Data: maximum atomic orbital moment and maximum atomic spin moment of 8 point defects in crystals that contain lithium, each value calculated in VASP with PBEsol+SOC. The geometries come from an earlier relaxation with r2SCAN.

```
crystal     crystal structure                       defect  max. orbital moment of an atom (μB)  max. spin moment of an atom (μB)
LiTaO3                    R3c   Se-doped, cell of 40 atoms                                0.302                             0.404
LiNbO3                    R3c   Pd-doped, cell of 70 atoms                                0.275                             0.721
Li3AlGa2O6               C2/m   Ni-doped, cell of 48 atoms                                0.068                             0.896
Li3TaO4                 I-43m   Zn-doped, cell of 32 atoms                                0.052                             0.368
Li6PBrO5                F-43m  P vacancy, cell of 51 atoms                                0.019                             0.982
LiLa2FeO6                 R-3   Hf-doped, cell of 40 atoms                                0.012                             2.186
Li2O                     Pnma                      12.5% P                                0.003                             0.295
LiO                  P6_3/mmc   Be-doped, cell of 32 atoms                                0.002                             0.372
```

Sorting by the maximum atomic orbital moment does not give any clear pattern in the maximum atomic spin moment. Highest value of maximum atomic orbital moment: Se-doped LiTaO3, 0.302 μB. Lowest value: Be-doped LiO, 0.002 μB.